For 12 crystals that contain tin, the Debye temperature, Poisson's ratio and formation energy were calculated with SevenNet-l3i5 using SevenNet, and the results are given in the following table.

| crystal | structure | elastic Debye temperature (K) | Poisson's ratio | formation energy (eV/atom) |
|---|---|---|---|---|
| Sn2Te3Se | R-3m | 118.3 | 0.333 | −0.139 |
| Ag3AuSn4 | Cmce | 124.6 | 0.426 | −0.032 |
| MgSnAs2 | P3m1 | 200.8 | 0.354 | −0.278 |
| Ge3Sn | P-4m2 | 211.1 | 0.349 | 0.014 |
| W3SnC | Pm-3m | 261.3 | 0.389 | 0.334 |
| Si5GeSn2 | Pm | 326.6 | 0.308 | 0.130 |
| Zr10AlSi6Sn | P-31m | 339.7 | 0.340 | −0.675 |
| ZnSnO3 | R32 | 401.9 | 0.355 | −1.501 |
| Sc2SnPbO6 | R-3 | 414.4 | 0.295 | −2.371 |
| CaSn2PbO6 | P4/mmm | 460.5 | 0.273 | −1.706 |
| MgAl4SnO8 | C2/m | 625.4 | 0.308 | −2.404 |
| Si2GeSnO8 | Pm | 784.9 | 0.253 | −2.017 |

The table showed a tendency for the Debye temperature to be lower in crystals where the Poisson's ratio was higher. Compared with Sn2Te3Se, W3SnC had a higher Poisson's ratio, 0.389 against 0.333, and yet a higher Debye temperature, 261.3 K against 118.3 K, contrary to the tendency.

Averaged over the 5 crystals that contain oxygen, the Poisson's ratio was 0.297, and over the remaining ones 0.357. The Poisson's ratio ranged from 0.253 for Si2GeSnO8 to 0.426 for Ag3AuSn4.

Whether every one of these crystals could be synthesised was not addressed by the calculations. Some were known only as hypothetical structures.